Summary of surface energy, work function and band gap for films that contain cadmium

The surface energy, work function and band gap of 11 films that contain cadmium were calculated with SIESTA at the PBE level and are collected in the table.

```
crystal            crystal structure    film  surface energy (J/m²)  work function (eV)  band gap (eV)
Ba4CdHgSn2(10-10)               R-3m   5.2 Å                   0.70                 0.9          0.000
La2CdCu2(100)                   Cmmm   8.7 Å                   1.17                 2.4          0.000
Mg5Cd(010)                      C2/m  14.3 Å                   0.85                 2.8          0.000
TiCd(100)                     P4/nmm   8.6 Å                   1.29                 3.4          0.000
YCd2(11-20)                   P6/mmm   9.9 Å                   1.14                 3.5          0.000
Hf2Cd(001)                    I4/mmm  20.6 Å                   2.71                 3.6          0.000
CdAg2Sn(010)                  P2_1/m   7.2 Å                   0.61                 4.2          0.000
Mg2ZnCdO4(010)                  Amm2   4.0 Å                   2.95                 4.4          0.000
CdAu3(111)                Cu3Au type   7.3 Å                   0.88                 4.7          0.000
Cd2SeS(11-20)                   R-3m   5.9 Å                   0.71                 4.8          0.000
CdTe(110)                  rock salt  12.9 Å                   0.35                 4.8          0.000
```

Knowing the work function of a crystal here says little about its surface energy.